# Computed maximum atomic spin moment and degree of spin polarisation near the Fermi level for a set of crystals that contain erbium

For 9 crystals that contain erbium, the maximum atomic spin moment and degree of spin polarisation near the Fermi level were calculated with PBEsol, using FLEUR. The results are given in the table below. The mean atomic mass column follows from the chemical formula and does not depend on the calculations.

| crystal | structure | mean atomic mass (u) | max. spin moment of an atom (μB) | degree of spin polarisation (%) |
|---|---|---|---|---|
| ErAl3 | Cu3Au type | 62.05 | 2.49 | 92 |
| ErAl2 | cubic Laves | 73.74 | 2.45 | 91 |
| ErSi2 | P6/mmm | 74.48 | 2.37 | 93 |
| ErP | rock salt | 99.12 | 2.68 | 96 |
| ErYZnCd | F-43m | 108.49 | 2.42 | 83 |
| Er2BiO2 | I4/mmm | 115.10 | 2.69 | 98 |
| ErYCdAg | F-43m | 119.11 | 2.41 | 86 |
| ErYInCd | F-43m | 120.85 | 2.40 | 85 |
| ErAuSn | half-Heusler | 160.98 | 2.54 | 94 |

Of the crystals in the table, Er2BiO2 has the highest degree of spin polarisation near the Fermi level, at 98 %, and ErYZnCd has the lowest, at 83 %. In most cases, a larger maximum atomic spin moment goes together with a higher degree of spin polarisation near the Fermi level. One exception: ErYZnCd has a larger maximum atomic spin moment than ErSi2 (2.42 μB against 2.37 μB), while the degree of spin polarisation near the Fermi level of ErYZnCd is lower (83 % against 93 %). The 3 crystals that contain cadmium have a mean degree of spin polarisation near the Fermi level of 85 %. For the others, the mean is 94 %.